**Elastic constant C12, Debye temperature, longitudinal speed of sound and lattice parameter a for a set of crystals with the hcp structure**

In UPET 0.3.1, we ran PET-OMat-S calculations on 8 crystals with the hcp structure. The table holds the resulting elastic constant C12, Debye temperature, longitudinal speed of sound and lattice parameter a.

```
crystal  C12 (GPa)  elastic Debye temperature (K)  longitudinal speed of sound (km/s)   a (Å)
Os           220.7                         449.32                               5.660  2.7598
Ni           153.9                         442.15                               5.832  2.4762
Au           134.9                         109.04                               2.862  2.9159
Cu           123.3                         340.85                               4.810  2.5509
Fe           116.3                         575.86                               6.461  2.4636
Zr            76.3                         245.43                               4.425  3.2397
Ag            74.2                         201.28                               3.456  2.9364
Y             21.0                         209.74                               3.636  3.6558
```

Of all crystals in the table, Y has the largest lattice parameter a (3.6558 Å), and Fe has the smallest lattice parameter a (2.4636 Å). In most cases, the crystals whose longitudinal speed of sound is higher are those whose lattice parameter a is smaller. Not every pair fits. Take Zr (longitudinal speed of sound 4.425 km/s, lattice parameter a 3.2397 Å) and Au (longitudinal speed of sound 2.862 km/s, lattice parameter a 2.9159 Å): Zr has the higher longitudinal speed of sound, yet its lattice parameter a is larger.